**Effective hole mass, formation energy, minimum direct gap and minimum optical phonon frequency for a set of crystals that contain lead**

The table lists the effective hole mass, formation energy, minimum direct gap and minimum optical phonon frequency of 15 crystals that contain lead, calculated with PBE in the unnamed plane-wave code.

```
crystal      structure  hole mass (mₑ)  formation energy (eV/atom)  minimum direct gap (eV)  min. optical phonon at Γ (cm⁻¹)
ZrTi2Pb3O9        Cmm2            0.59                     -2.3631                    2.919                               52
ZnPbSeS            R3m            1.22                     -0.5623                    1.464                               39
MgPb4Te2Se3        R3m            0.17                     -0.5902                    0.657                               30
TaAlPb2O6        Fm-3m            0.46                     -2.1861                    2.744                               25
MgPb2TeSe2        Immm            0.19                     -0.6595                    1.275                               25
CdPbS2            P3m1            0.80                     -0.4931                    1.893                               24
HgPbS2           P-4m2            1.04                     -0.2345                    1.013                               24
ZnPbTeSe          P3m1            0.40                     -0.3855                    0.935                               22
Cs2TlPb3I9       P-3m1            0.17                     -0.9791                    1.524                              -33
K2SnPbI6        P4/mmm            0.09                     -0.9843                    0.822                              -48
CdPb2Cl6        I4/mmm            1.99                     -0.9977                    2.442                              -48
K2SnPbCl6       P4/mmm            0.15                     -1.4284                    1.400                              -61
ZnPb2Cl6        I4/mmm            0.89                     -1.0335                    2.765                              -70
ZrTiPb2O6         I4/m            0.71                     -2.3613                    2.306                              -91
Hf2SnPbO6         Amm2            0.63                     -2.4800                    2.514                             -100
```

On the whole, the minimum direct gap and the formation energy move in opposite directions, with a larger minimum direct gap mostly matching a lower formation energy. CdPbS2 and K2SnPbI6 run against this tendency. CdPbS2 has the larger minimum direct gap of the two (1.893 eV against 0.822 eV), yet its formation energy is higher (-0.4931 eV/atom against -0.9843 eV/atom). The comparison of HgPbS2 with MgPb4Te2Se3 also departs from the tendency. The minimum direct gap is 1.013 eV for HgPbS2 and 0.657 eV for MgPb4Te2Se3, so it is larger for HgPbS2. The formation energy of HgPbS2, -0.2345 eV/atom, is nonetheless higher than the -0.5902 eV/atom obtained for MgPb4Te2Se3. The largest minimum direct gap in the table belongs to ZrTi2Pb3O9, at 2.919 eV, and the smallest minimum direct gap to MgPb4Te2Se3, at 0.657 eV.

Negative entries in the table denote imaginary phonon frequencies. An imaginary frequency shows that the structure is not stable in this form.